The following table holds the net spin moment per atom, work function and surface energy of 9 films with (111) faces. Each value was obtained from a PBEsol calculation in GPAW 26.7.0.

| crystal | crystal structure | film | net moment per atom (μB) | work function (eV) | surface energy (J/m²) |
|---|---|---|---|---|---|
| Fe(111) | bcc | 12.1 Å | 2.248 | 4.1 | 3.272 |
| Fe3Ge(111) | Cu3Au type | 8.3 Å | 1.660 | 4.8 | 1.848 |
| Fe3Pd(111) | Cu3Au type | 8.5 Å | 2.132 | 4.9 | 2.190 |
| CoCu3(111) | Cu3Au type | 6.1 Å | 0.319 | 4.9 | 1.812 |
| CrAu3(111) | Cu3Au type | 9.3 Å | 1.094 | 5.0 | 1.097 |
| FeNi3(111) | Cu3Au type | 6.0 Å | 1.219 | 5.2 | 2.393 |
| FeCo3(111) | Cu3Au type | 8.0 Å | 1.883 | 5.2 | 2.524 |
| Co(111) | fcc | 10.0 Å | 1.683 | 5.2 | 2.522 |
| Ni(111) | fcc | 12.0 Å | 0.659 | 5.2 | 2.307 |

The net spin moment per atom is largest for Fe(111) (2.248 μB). It is smallest for CoCu3(111) (0.319 μB). On the whole, the crystals with the higher surface energy are also those with the larger net spin moment per atom.

FeNi3(111) and Fe3Pd(111) form an exception. The surface energy of FeNi3(111) (2.393 J/m²) is higher than that of Fe3Pd(111) (2.190 J/m²). Even so, the net spin moment per atom of FeNi3(111) (1.219 μB) is smaller than that of Fe3Pd(111) (2.132 μB). The comparison of Ni(111) and Fe3Ge(111) likewise runs against the tendency. Ni(111) has a surface energy of 2.307 J/m², which is higher than the 1.848 J/m² of Fe3Ge(111). Its net spin moment per atom of 0.659 μB is nevertheless smaller than the 1.660 μB of Fe3Ge(111). The surface energy hardly separates Fe3Ge(111) (1.848 J/m²) from CoCu3(111) (1.812 J/m²). The net spin moment per atom does, with 1.660 μB against 0.319 μB.